## Crystals that contain gallium: densities of states near the Fermi level

For 15 crystals that contain gallium I give here the densities of states near the Fermi level. The values come from my own calculations with rSCAN, run in GPAW. Before these calculations I relaxed the crystal structures with a different method, r2SCAN. Mean atomic masses are taken from the formula of each crystal. They are not calculated results.

| crystal | structure | DOS within 0.2 eV of the Fermi level (states/eV per atom) | mean atomic mass (u) |
|---|---|---|---|
| AlGaAsN | R3m | 0.11 | 46 |
| AlGa3SbN3 | Pmm2 | 0.16 | 50 |
| GaP | rock salt | 0.51 | 50 |
| Ga2AsN | R3m | 0.11 | 57 |
| Ga2AsN | Pmn2_1 | 0.02 | 57 |
| GaInAsN | P3m1 | 0.08 | 68 |
| GaMo2C | P6_3/mmc | 0.55 | 68 |
| GaBSbAs | Pmm2 | 0.03 | 69 |
| YGa3 | Cu3Au type | 0.42 | 75 |
| BaAlGa | P-6m2 | 0.60 | 78 |
| ScAl2GaSb4 | P4/mmm | 0.46 | 82 |
| GaGePbH | P3m1 | 0.16 | 88 |
| Ga4CuIr | I422 | 0.41 | 89 |
| AlGa3Bi3P | Pmm2 | 0.04 | 112 |
| AlGa3Bi3As | Pmm2 | 0.03 | 117 |

I find the highest density of states near the Fermi level for BaAlGa and the lowest for Ga2AsN (Pmn2_1), at 0.60 states/eV per atom and 0.02 states/eV per atom respectively. Sorting the crystals by density of states near the Fermi level brings no clear order into their mean atomic mass. I compared the 6 crystals that contain arsenic with the remainder. Their mean density of states near the Fermi level is 0.06 states/eV per atom, that of the others 0.37 states/eV per atom.